The table lists density and volume per atom for 12 crystals that contain tellurium, calculated with PBEsol in VASP 6.6.1. The mean atomic mass is not a calculated result but follows from the formula.

| crystal | density (g/cm³) | mean atomic mass (u) | volume per atom (Å³) |
|---|---|---|---|
| CuPb2TeO6 (Fm-3m) | 9.263 | 70.15 | 12.58 |
| TiPbTeO2 (I4mm) | 7.978 | 82.93 | 17.26 |
| CaTe (CsCl type) | 4.819 | 83.84 | 28.89 |
| Ge6Te3Se2S (C2/m) | 6.041 | 84.05 | 23.10 |
| Mg4Zn3CdTe8 (R3m) | 4.716 | 89.16 | 31.39 |
| Cs2TeI3Cl3 (R3m) | 4.161 | 97.83 | 39.04 |
| Zn3Sn2Te4Se (Cm) | 5.870 | 102.29 | 28.94 |
| Zn4Hg4Te5S3 (P3m1) | 6.729 | 112.38 | 27.73 |
| CdSnTe2 (P-4m2) | 5.139 | 121.58 | 39.28 |
| SnTe (P6_3/mmc) | 5.237 | 123.16 | 39.05 |
| ZnCd2Hg2Te5 (R3m) | 6.670 | 132.94 | 33.10 |
| CdAu2GeTe4 (Pmm2) | 7.298 | 136.17 | 30.98 |

In this table, a higher mean atomic mass usually comes with a larger volume per atom. An exception: Zn4Hg4Te5S3 has a higher mean atomic mass than Mg4Zn3CdTe8 (112.38 u against 89.16 u), yet its volume per atom is smaller (27.73 Å³ against 31.39 Å³). The 3 crystals that contain tin have a mean volume per atom of 35.76 Å³, the others one of 27.12 Å³. Of all entries, CdSnTe2 reaches the largest volume per atom, 39.28 Å³, while CuPb2TeO6 has the smallest volume per atom, 12.58 Å³. With almost equal mean atomic masses, 82.93 u for TiPbTeO2 and 83.84 u for CaTe, the two crystals still differ clearly in volume per atom: 17.26 Å³ against 28.89 Å³.